The table below lists the transverse speed of sound, elastic constant C13 and maximum zone-centre phonon frequency without LO shift of 14 crystals that contain indium, calculated with PBE+D3(BJ) in CP2K.

```
crystal      structure  transverse speed of sound (km/s)  C13 (GPa)  max. phonon at Γ, no LO shift (cm⁻¹)
InSb          wurtzite                               1.9         22                                   178
GaInSb2            R3m                               2.1         24                                   203
Ga2In2Bi3As        R3m                               1.5         24                                   223
AlInBi2           P3m1                               1.6         21                                   278
InAlSb2          P-4m2                               2.2         36                                   312
AlGaIn2Sb4         R3m                               2.1         25                                   313
AlInAs2          P-4m2                               2.6         49                                   351
AlInSe3       P6_3/mmc                               2.0         35                                   356
AlInP2           P-4m2                               3.2         59                                   419
AlInS3        P6_3/mmc                               2.9         47                                   447
InN           wurtzite                               2.8         82                                   554
GaInO3        P6_3/mmc                               3.3        123                                   646
Al2GaInO6           R3                               4.4         99                                   690
InBSbN            P3m1                               2.7         34                                   843
```

Among these crystals, the elastic constant C13 is highest for GaInO3 (123 GPa) and lowest for AlInBi2 (21 GPa). As a general tendency, rather than a rule, the crystals with a higher transverse speed of sound are also those with a higher elastic constant C13. Compared with InAlSb2, InBSbN has the higher transverse speed of sound (2.7 km/s against 2.2 km/s) and nevertheless the lower elastic constant C13 (34 GPa against 36 GPa), contrary to the tendency. The mean elastic constant C13 is 28 GPa for the 5 crystals that contain antimony and 60 GPa for those that do not.